Calculated minimum direct gaps of crystals of space group R3m

We calculated the minimum direct gaps of 14 crystals of space group R3m at the rSCAN level with VASP. The values are listed in the table below. Prior to these calculations, the geometries were optimised with PBEsol. The mean atomic mass requires no calculation, being determined by the composition of each crystal.

| crystal | mean atomic mass (u) | minimum direct gap (eV) |
|---|---|---|
| ZrTiPb2O6 | 64.95 | 3.126 |
| ZrTiGe2O6 | 38.03 | 2.911 |
| ZrTiSn2O6 | 47.25 | 2.443 |
| Zn5Se2S3 | 58.10 | 2.157 |
| Sr4GeTe4Se | 101.25 | 1.306 |
| Al4GaSbAs4 | 59.91 | 1.143 |
| ZnCdSeS | 72.21 | 1.112 |
| AlInAs2 | 72.91 | 1.065 |
| Ba4GeTe4Se | 121.13 | 1.008 |
| Al2SbP | 51.67 | 0.787 |
| SiSn | 73.40 | 0.704 |
| GePb4Te4Se | 149.08 | 0.646 |
| HgZnTe2 | 130.29 | 0.429 |
| HgCdTe2 | 142.05 | 0.215 |

The minimum direct gap ranges from 0.215 eV for HgCdTe2 to 3.126 eV for ZrTiPb2O6. On the whole, the mean atomic mass tends to be lower where the minimum direct gap is larger.

A comparison of Sr4GeTe4Se and Al2SbP runs against this tendency. Sr4GeTe4Se has the larger minimum direct gap of the two (1.306 eV against 0.787 eV), while its mean atomic mass (101.25 u) is higher than that of Al2SbP (51.67 u). Averaged over the 3 crystals that contain zirconium, the minimum direct gap is 2.827 eV. For the other crystals the average is 0.961 eV.